Calculated formation energy, Poisson's ratio and volume per atom of crystals of space group I4mm that contain palladium

The table below lists formation energy, Poisson's ratio and volume per atom for 6 crystals of space group I4mm that contain palladium, all calculated at the PET-OMat-S level with UPET.

| crystal | formation energy (eV/atom) | Poisson's ratio | volume per atom (Å³) |
|---|---|---|---|
| Fe2CoPd2 | −0.02 | 0.36 | 13.183 |
| MnFe2CoNi6Pd6 | −0.06 | 0.26 | 12.888 |
| Ni4Pd3SiGe4 | −0.30 | 0.45 | 14.093 |
| YNbPd | −0.20 | 0.33 | 20.887 |
| HfPdBi | −0.32 | 0.39 | 22.131 |
| Cu2AuPdSn2 | −0.18 | 0.38 | 17.957 |

Ranked by volume per atom, HfPdBi stands at the top with 22.131 Å³ and MnFe2CoNi6Pd6 at the bottom with 12.888 Å³. Where the volume per atom is larger, the formation energy is usually lower. Against this trend, Fe2CoPd2 has a larger volume per atom than MnFe2CoNi6Pd6 (13.183 Å³ and 12.888 Å³), but its formation energy of −0.02 eV/atom is higher than the −0.06 eV/atom of MnFe2CoNi6Pd6.

Calculations of this kind do not show whether all of these crystals can be made, and some exist only on paper.